### Band gap, mean nearest-neighbour distance and density of crystals that contain oxygen

The table below gives the calculated band gap, mean nearest-neighbour distance and density of 8 crystals that contain oxygen, obtained with PW91 in SIESTA 5.4.2.

```json
[
  {"crystal": "SiO2 (P6_222)", "band gap (eV)": 5.53, "mean nearest-neighbour distance (Å)": 1.63, "density (g/cm³)": 2.368},
  {"crystal": "YVO4 (I4_1/a)", "band gap (eV)": 2.68, "mean nearest-neighbour distance (Å)": 1.84, "density (g/cm³)": 4.676},
  {"crystal": "Al2GaInO6 (Cm)", "band gap (eV)": 2.24, "mean nearest-neighbour distance (Å)": 1.88, "density (g/cm³)": 4.952},
  {"crystal": "TiO2 (P4_2/mnm)", "band gap (eV)": 1.79, "mean nearest-neighbour distance (Å)": 1.96, "density (g/cm³)": 4.144},
  {"crystal": "HfSnO4 (Cmmm)", "band gap (eV)": 1.76, "mean nearest-neighbour distance (Å)": 2.10, "density (g/cm³)": 7.756},
  {"crystal": "SrHfTiSnO6 (Pmm2)", "band gap (eV)": 1.74, "mean nearest-neighbour distance (Å)": 2.06, "density (g/cm³)": 6.423},
  {"crystal": "SrAu2O4 (I4_1/a)", "band gap (eV)": 1.40, "mean nearest-neighbour distance (Å)": 2.13, "density (g/cm³)": 8.979},
  {"crystal": "Ba2Au3Sb3O8 (R32)", "band gap (eV)": 0.00, "mean nearest-neighbour distance (Å)": 2.31, "density (g/cm³)": 8.478}
]
```

Of these crystals, SiO2 has the largest band gap, at 5.53 eV, whilst Ba2Au3Sb3O8 has the smallest band gap, at 0.00 eV. Crystals with a larger band gap tend to have a smaller mean nearest-neighbour distance. The tendency does not hold for HfSnO4 against SrHfTiSnO6: the band gap is larger for HfSnO4 (1.76 eV against 1.74 eV), whereas its mean nearest-neighbour distance is larger (2.10 Å against 2.06 Å). With PW91, band gaps are typically smaller than those measured. Bear in mind that some of these crystals exist only on paper, and calculations of this kind do not tell us which can be made.